Calculated distance to the site's neighbours, change in volume per atom and density of states near the Fermi level of point defects in crystals that contain phosphorus

Listed below are the distance to the site's neighbours, change in volume per atom and density of states near the Fermi level of 10 point defects in crystals that contain phosphorus, as calculated using PBEsol and the VASP 6.6.1 code.

```
crystal,crystal structure,defect,mean distance to neighbours (Å),change in volume (%),DOS within 0.4 eV of the Fermi level (states/eV per atom)
BaNi2P4,I4/mmm,"Ca-doped, cell of 28 atoms",3.47,-1.4,0.355
TaNb3As2P2,Pmm2,25% S,2.53,-0.3,0.304
In2PN,R3m,"C-doped, cell of 28 atoms",2.22,-0.2,0.140
WP,WC type,25% S,2.45,-0.1,0.393
TiMoP2,Imm2,"S-doped, cell of 36 atoms",2.46,-0.1,0.309
LaCo2P2,I4/mmm,25% Ni,2.22,0.4,0.803
InPd5P,P4/mmm,16.7% As,2.46,0.7,0.204
Ga3Sb2P,P3m1,8.33% Ge,2.58,0.9,0.185
Nb2AsP,Cm,16.7% Hf,2.63,2.0,0.486
AlGaPN,Pm,"Ge-doped, cell of 32 atoms",2.40,4.1,0.127
```

Despite a similar distance to the site's neighbours, 2.58 Å for Ga3Sb2P with 8.33% Ge and 2.63 Å for Nb2AsP with 16.7% Hf, the two crystals differ considerably in density of states near the Fermi level: 0.185 states/eV per atom and 0.486 states/eV per atom. A comparison of the distance to the site's neighbours with the density of states near the Fermi level reveals no clear trend for the crystals listed.